Below you will find lattice parameter a, bulk modulus and basal-plane Drude plasma energy of 8 crystals of space group P-3m1. The numbers come from PBEsol calculations run in the unnamed code.

| crystal | a (Å) | bulk modulus (GPa) | basal-plane Drude plasma energy (eV) |
|---|---|---|---|
| Ti3Al2Mo | 4.4459 | 146.67 | 1.63 |
| Ti3Cu2Mo | 4.3370 | 158.41 | 3.80 |
| Ti3MoGe2 | 4.4410 | 166.49 | 2.91 |
| Ti3MoSi2 | 4.3873 | 174.50 | 3.08 |
| Sc2ZrN3 | 3.1774 | 230.56 | 5.51 |
| Sc2HfN3 | 3.1645 | 233.36 | 5.74 |
| Zr3CN2 | 3.2515 | 256.60 | 7.21 |
| Ti3CN2 | 2.9941 | 289.07 | 6.58 |

For basal-plane Drude plasma energy, the range runs from 1.63 eV for Ti3Al2Mo up to 7.21 eV for Zr3CN2. Sorting by basal-plane Drude plasma energy mostly sorts by bulk modulus as well: crystals with a higher basal-plane Drude plasma energy generally show a higher bulk modulus. The trend breaks for Ti3Cu2Mo and Ti3MoGe2. With 3.80 eV against 2.91 eV, the basal-plane Drude plasma energy of Ti3Cu2Mo is higher, while its bulk modulus of 158.41 GPa is lower than the 166.49 GPa of Ti3MoGe2. For basal-plane Drude plasma energy, the mean is 2.85 eV across the 4 crystals that contain molybdenum and 6.26 eV across the others.